Calculated elastic constant C11 and Debye temperature of crystals that contain iodine

I used UPET 0.3.1 with PET-OMAD-S to calculate the elastic constant C11 and Debye temperature of 19 crystals that contain iodine, and the table lists the results. The mean atomic mass is fixed by the formula of each crystal and is therefore not a calculated result.

| crystal | structure | C11 (GPa) | elastic Debye temperature (K) | mean atomic mass (u) |
|---|---|---|---|---|
| Li2HgI4 | P-42m | 14.3 | 97.75 | 103.15 |
| LiI | wurtzite | 19.0 | 107.38 | 66.92 |
| K2IBr | P4/mmm | 21.2 | 143.32 | 71.25 |
| Cs2GeSnI6 | P4/m | 28.3 | 131.16 | 121.86 |
| InAgI2 | I4/mcm | 30.8 | 115.87 | 119.12 |
| Ag2ICl | P3m1 | 40.5 | 93.91 | 94.52 |
| CsHgIBr2 | P4/mmm | 41.9 | 140.26 | 124.04 |
| Ba2PI | R-3m | 45.8 | 168.18 | 108.13 |
| BaSrAsI | R3m | 48.0 | 171.83 | 106.69 |
| NaIO4 | I4_1/a | 48.3 | 232.47 | 35.65 |
| PbIF | P4/nmm | 49.7 | 117.12 | 117.70 |
| SrI2 | fluorite | 51.0 | 128.24 | 113.81 |
| BaSrPI | R3m | 52.0 | 188.84 | 95.71 |
| RbIO3 | R3m | 54.8 | 241.66 | 52.07 |
| SrIF | P4/nmm | 64.4 | 188.76 | 77.84 |
| CuI | wurtzite | 69.5 | 181.84 | 95.22 |
| Sr2BIN2 | R-3m | 76.9 | 199.92 | 56.83 |
| LiIO3 | P6_3 | 91.4 | 354.64 | 36.37 |
| LuBi2IO4 | P4/mmm | 175.8 | 266.99 | 97.98 |

- Crystals with a higher Debye temperature mostly have a higher elastic constant C11 as well.
- K2IBr does not fit this tendency: its Debye temperature is higher than that of PbIF (143.32 K against 117.12 K), yet its elastic constant C11 is lower (21.2 GPa against 49.7 GPa).
- Another case I found runs against the trend as well. For Ba2PI the Debye temperature is 168.18 K and for SrI2 it is 128.24 K, so Ba2PI has the higher Debye temperature. Even so, the elastic constant C11 of Ba2PI, 45.8 GPa, is lower than that of SrI2, 51.0 GPa.
- Of the crystals in the table, 4 contain oxygen. Their mean elastic constant C11 is 92.6 GPa, compared with 43.6 GPa for the remaining ones.

Not all of these crystals are necessarily possible to make, and calculations of this kind do not settle the question. Some exist only on paper.